### Crystals of space group Im-3m that contain germanium: density and volume per atom

We calculate the density and volume per atom of 9 crystals of space group Im-3m that contain germanium with r2SCAN in VASP 6.6.1, and the following table reports the results. The formula of each crystal fixes its mean atomic mass, so this column is not a computed result.

| crystal | mean atomic mass (u) | density (g/cm³) | volume per atom (Å³) |
|---|---|---|---|
| Zr4Pt7Ge6 | 127.4 | 12.51 | 16.9 |
| Zr4Ir7Ge6 | 126.2 | 12.97 | 16.2 |
| Cs4GePb3Br12 | 109.2 | 4.55 | 39.9 |
| Ir3Ge7 | 108.5 | 10.91 | 16.5 |
| Hf4Ni7Ge6 | 91.8 | 10.76 | 14.2 |
| Zr4Co7Ge6 | 71.4 | 8.41 | 14.1 |
| Zr4Ni7Ge6 | 71.3 | 8.18 | 14.5 |
| InNi4Ge3 | 70.9 | 8.86 | 13.3 |
| AlNi4Ge3 | 60.0 | 8.13 | 12.2 |

For the volume per atom, Cs4GePb3Br12 marks the upper end of the table at 39.9 Å³, and AlNi4Ge3 marks the lower end at 12.2 Å³. As a rule, though not without exception, the crystals with the larger volume per atom also show the higher mean atomic mass. One exception concerns Cs4GePb3Br12 and Zr4Pt7Ge6: Cs4GePb3Br12 has the larger volume per atom, 39.9 Å³ compared with 16.9 Å³, but its mean atomic mass, 109.2 u, is lower than the 127.4 u of Zr4Pt7Ge6.